# Computed minimum direct gaps for crystals of four elements

The table below lists the minimum direct gaps of 9 crystals of four elements, as calculated with vdW-DF2 in SIESTA. The crystal structures had been relaxed with r2SCAN before these calculations were made. The mean atomic mass did not come from the calculations. It was obtained directly from the formula of each crystal.

```
crystal              mean atomic mass (u)  minimum direct gap (eV)
Ba2TiSnO6 (P4/mmm)                  53.72                     2.06
ZrHfGe2O8 (C2/m)                    45.25                     2.05
TaNbIn2O8 (P2)                      52.62                     3.48
ScAl2GaO6 (P-3m1)                   26.46                     3.55
AlGa2As2P (Imm2)                    57.87                     1.16
Al3InAs2P2 (Pm)                     50.94                     1.83
Al3GaAs2P2 (Pm)                     45.31                     1.78
La2ScAlSe6 (P4/mmm)                 82.36                     0.92
La2ScAlS6 (P4/mmm)                  54.21                     1.36
```

A smaller minimum direct gap was usually found in the crystals whose mean atomic mass was higher. Compared with Al3GaAs2P2, Ba2TiSnO6 had a higher mean atomic mass, 53.72 u against 45.31 u, and yet a larger minimum direct gap, 2.06 eV against 1.78 eV, contrary to the tendency. A mean minimum direct gap of 2.79 eV was found for the 4 crystals that contain oxygen, against 1.41 eV for the rest.